# Table of volume per atom and density: crystals of three elements

For 13 crystals of three elements we have calculated the volume per atom and density with PBEsol, and the runs were done in VASP. The results are tabulated below. Mean atomic masses are worked out from the formulae alone and are not part of the computed results.

```
crystal   structure  volume per atom (Å³)  density (g/cm³)  mean atomic mass (u)
CaSiH6       P4/mmm                   7.0              2.2                     9
Mg2ZnO3       P-3m1                   9.5              4.7                    27
NaHF2          R-3m                  11.9              2.2                    15
AuPdSn2       P-3m1                  20.9             10.7                   135
GaCuSe2       I-42d                  21.5              5.6                    73
TlB3P4         Cmmm                  13.0              5.8                    45
SrGe2Se3       P3m1                  29.8              4.4                    78
Zr2P3S         P4mm                  16.4              5.2                    51
HCBr3          P6_3                  24.4              3.4                    51
SrSnP        P4/nmm                  27.7              4.7                    79
KSi2Sb3        Cmmm                  25.8              4.9                    77
ScGaI6          P-1                  40.2              4.5                   110
YPO4       I4_1/amd                  11.8              4.3                    31
```

The largest volume per atom in the table belongs to ScGaI6 (40.2 Å³), and the smallest to CaSiH6 (7.0 Å³). Volume per atom and mean atomic mass broadly go together here: a larger volume per atom usually comes with a higher mean atomic mass. Compare SrGe2Se3 and AuPdSn2. Although SrGe2Se3 has the larger volume per atom (29.8 Å³, with 20.9 Å³ for AuPdSn2), its mean atomic mass is lower, at 78 u against 135 u.